In this section I turn to 8 films that contain selenium. Their mean nearest-neighbour distance and surface energy, as listed below, come from calculations with Stillinger-Weber that I carried out in LAMMPS 22 Jul 2025.

```
crystal,crystal structure,film,mean nearest-neighbour distance (Å),surface energy (J/m²)
ZnCdHg4Se6(010),Cm,19.2 Å,2.5575,0.5
Cd3Te2Se(010),Imm2,13.8 Å,2.6889,0.6
Cd3TeSeS(010),Imm2,8.8 Å,2.6094,0.7
CdSe(110),zinc blende,11.0 Å,2.6197,0.8
Zn5Se4S(11-20),R3m,8.0 Å,2.4221,1.0
Hg2TeSe(11-20),R3m,11.2 Å,2.6750,0.5
Zn2CdSe3(11-20),P3m1,8.3 Å,2.4771,0.9
Zn2Cd2SeS3(11-20),R3m,10.0 Å,2.4273,0.9
```

I find that mean nearest-neighbour distance and surface energy tend to move in opposite directions: where the mean nearest-neighbour distance is larger, the surface energy is usually lower. I note an exception in CdSe(110) and ZnCdHg4Se6(010). Although CdSe(110) has a larger mean nearest-neighbour distance (2.6197 Å) than ZnCdHg4Se6(010) (2.5575 Å), its surface energy of 0.8 J/m² is higher than the 0.5 J/m² found for ZnCdHg4Se6(010). Of the crystals in the table, Cd3Te2Se(010) has the largest mean nearest-neighbour distance, 2.6889 Å, and Zn5Se4S(11-20) the smallest, 2.4221 Å.